Calculated surface energy and mean nearest-neighbour distance, films with (10-10) faces

I computed surface energy and mean nearest-neighbour distance for 9 films with (10-10) faces with PET-OMat-S, using UPET. The results are in the table.

| crystal | crystal structure | film | surface energy (J/m²) | mean nearest-neighbour distance (Å) |
|---|---|---|---|---|
| ZrTi2(10-10) | P6/mmm | 8.1 Å | 1.955 | 2.751 |
| ZnCo(10-10) | NiAs type | 6.8 Å | 1.111 | 2.457 |
| InN(10-10) | wurtzite | 9.2 Å | 1.182 | 2.120 |
| GaInO3(10-10) | P6_3/mmc | 5.8 Å | 0.758 | 1.981 |
| CoRe3(10-10) | P6_3/mmc | 13.8 Å | 3.201 | 2.638 |
| Zr2AlN(10-10) | P6_3/mmc | 8.5 Å | 1.889 | 2.370 |
| MgTe(10-10) | NiAs type | 7.3 Å | 0.347 | 2.935 |
| NbCrGe(10-10) | P-62m | 11.6 Å | 2.288 | 2.527 |
| TiCrP(10-10) | P-62m | 16.5 Å | 2.362 | 2.394 |

The mean nearest-neighbour distance is largest for MgTe(10-10), with 2.935 Å, and smallest for GaInO3(10-10), with 1.981 Å. There is no obvious link between the surface energy and the mean nearest-neighbour distance in these data.